**The volume per atom and net spin moment per atom outside the frozen 4f shells of crystals that contain manganese, as calculated**

Below, the volume per atom and net spin moment per atom outside the frozen 4f shells are listed for 6 crystals that contain manganese. These values were obtained from calculations with PBE+U in VASP.

| crystal | volume per atom (Å³) | net moment per atom, without frozen 4f (μB) |
|---|---|---|
| Pr2MnNiO6 (P2_1/c) | 11.90 | 0.500 |
| LaNd3Mn4O12 (Pm) | 12.53 | 0.800 |
| Pr2MnRhO6 (P2_1/c) | 12.55 | 0.400 |
| GdErMn12P7 (P-6) | 12.80 | 0.424 |
| Pr2Mn3Sb3O14 (C2/m) | 12.93 | 0.182 |
| Pr2MnGe2O8 (Imm2) | 13.51 | 0.000 |

A tendency can be seen for the volume per atom to be smaller where the net spin moment per atom outside the frozen 4f shells is larger. An exception is seen with LaNd3Mn4O12 and Pr2MnNiO6: LaNd3Mn4O12 has the larger net spin moment per atom outside the frozen 4f shells (0.800 μB against 0.500 μB), yet its volume per atom (12.53 Å³) is larger than that of Pr2MnNiO6 (11.90 Å³). Calculations of this kind do not show whether all of these crystals can be made, and some of them exist only on paper.